**Crystals that contain boron and their density and mean nearest-neighbour distance**

The table holds calculated density and mean nearest-neighbour distance. It covers 10 crystals that contain boron. The calculations used PBE in GPAW 26.7.0. The mean atomic mass is not a calculated result. It follows from the formula.

| crystal | structure | density (g/cm³) | mean nearest-neighbour distance (Å) | mean atomic mass (u) |
|---|---|---|---|---|
| Cd3Pb3B2C2 | P-6m2 | 8.42 | 2.421 | 100.4 |
| TiTa3B4 | Pm-3m | 10.93 | 2.292 | 79.2 |
| InBP2 | P-4m2 | 4.31 | 2.188 | 46.9 |
| FeCoW4B4 | C2/m | 14.32 | 2.102 | 89.3 |
| Y2MgB6 | R-3m | 4.34 | 2.087 | 29.7 |
| ScCrB4 | Pmmm | 4.45 | 1.937 | 23.4 |
| AlIn2BN4 | P3m1 | 5.56 | 1.841 | 40.4 |
| Sc2B2S5O | C2 | 2.72 | 1.809 | 28.8 |
| Ba3MgZn2B3O9F3 | R3 | 4.51 | 1.767 | 38.1 |
| BC2N | Pmm2 | 3.42 | 1.551 | 12.2 |

As a rule, the density is higher where the mean atomic mass is higher. The rule is not strict. Compare InBP2 and ScCrB4. The mean atomic mass of InBP2 is higher: 46.9 u against 23.4 u. But its density is lower: 4.31 g/cm³ against 4.45 g/cm³.

InBP2 is less dense than ScCrB4 because its atoms take up more room. The volumes per atom are 18.053 Å³ and 8.712 Å³. This more than offsets the heavier atoms of InBP2. The density ranges from 2.72 g/cm³ for Sc2B2S5O to 14.32 g/cm³ for FeCoW4B4. Expect PBE volumes to be slightly large and densities slightly low compared with measurement.